### Point defects in crystals that contain chromium and their change in volume per atom and distance to the site's neighbours

The numbers below are calculated, not measured. They give change in volume per atom and distance to the site's neighbours for 11 point defects in crystals that contain chromium, from MACE-MPA-0 runs in MACE 0.3.16.

| crystal | crystal structure | defect | change in volume (%) | mean distance to neighbours (Å) |
|---|---|---|---|---|
| CrIn2TeO8 | Cmmm | F-doped, cell of 24 atoms | 1.0 | 2.045 |
| CrAlB3 | Cm | Ge-doped, cell of 30 atoms | 4.1 | 2.066 |
| CrBO3 | R-3c | Co-doped, cell of 40 atoms | 0.2 | 2.074 |
| CrWMo2N4 | P-3m1 | Mn-doped, cell of 32 atoms | −0.1 | 2.099 |
| Ta2V2CrN5 | P3m1 | 20% C | 1.4 | 2.168 |
| CrN | I4/mmm | S-doped, cell of 32 atoms | 1.0 | 2.284 |
| MgCr5Se8 | F-43m | Mo-doped, cell of 28 atoms | 0.8 | 2.461 |
| CrWSi4 | C2/m | Mn-doped, cell of 36 atoms | −0.2 | 2.537 |
| V3Cr | Fm-3m | Zr-doped, cell of 32 atoms | 2.0 | 2.650 |
| Cr3Ga | Pm-3n | Mn-doped, cell of 32 atoms | 0.1 | 2.685 |
| NaCrSe2 | R-3m | 25% Mg | 1.8 | 2.695 |

There is no clear trend between distance to the site's neighbours and change in volume per atom in these crystals.